Debye temperature and Poisson's ratio across crystals that contain sulfur

The rows hold 17 crystals that contain sulfur. Their Debye temperature and Poisson's ratio are calculated values, obtained with SevenNet-l3i5 in SevenNet 0.13.0. The mean atomic mass was not computed. It is read off the chemical formula.

```
crystal        structure  elastic Debye temperature (K)  Poisson's ratio  mean atomic mass (u)
Ge6Se5S             P2/m                          290.9           0.2569                    72
NaLiY2S4              Cm                          341.0           0.2579                    42
CaHfSO2           P4/mmm                          436.6           0.2647                    57
SrS            rock salt                          296.8           0.2671                    60
Gd8Se3SO8          P-3m1                          323.1           0.2926                    83
Gd8SeS3O8          P-3m1                          336.9           0.2927                    78
NbCu3SeS3            R3m                          232.8           0.2944                    57
Na4SiGeS4O2           Cm                          292.1           0.2967                    29
Li4ZrS3O          Cmc2_1                          335.8           0.3178                    26
Mg4TeSeS2             Cm                          270.8           0.3314                    46
Zn4TeSe2S          P-42m                          233.6           0.3389                    72
Y4As2S3            P-6m2                          262.6           0.3488                    67
MgCd2Hg3S6          P3m1                          185.7           0.3646                    87
ZnAg2GeSe2S2        Fmm2                          198.5           0.3687                    72
Hg4SeS3             P3m1                          147.3           0.3743                   122
K2NaSbS4           I-42m                          127.7           0.3974                    44
Na2LiGa3Se3S3       P31c                          199.6           0.3986                    50
```

Na2LiGa3Se3S3 has the highest Poisson's ratio in the table, 0.3986. Ge6Se5S has the lowest Poisson's ratio, 0.2569. Sort the rows by Poisson's ratio, and the Debye temperature mostly falls. Compare Gd8SeS3O8 with Ge6Se5S. The Poisson's ratio is 0.2927 for Gd8SeS3O8 and 0.2569 for Ge6Se5S. The Debye temperature is 336.9 K and 290.9 K. So Gd8SeS3O8 has the higher Poisson's ratio and yet the higher Debye temperature. Mg4TeSeS2 and NbCu3SeS3 likewise go against the tendency. With 0.3314, Mg4TeSeS2 has the higher Poisson's ratio of the two. NbCu3SeS3 has 0.2944. Yet the Debye temperature of Mg4TeSeS2, 270.8 K, is higher than that of NbCu3SeS3, 232.8 K. CaHfSO2 and SrS have nearly the same Poisson's ratio, 0.2647 and 0.2671. Their Debye temperature differs clearly, 436.6 K against 296.8 K.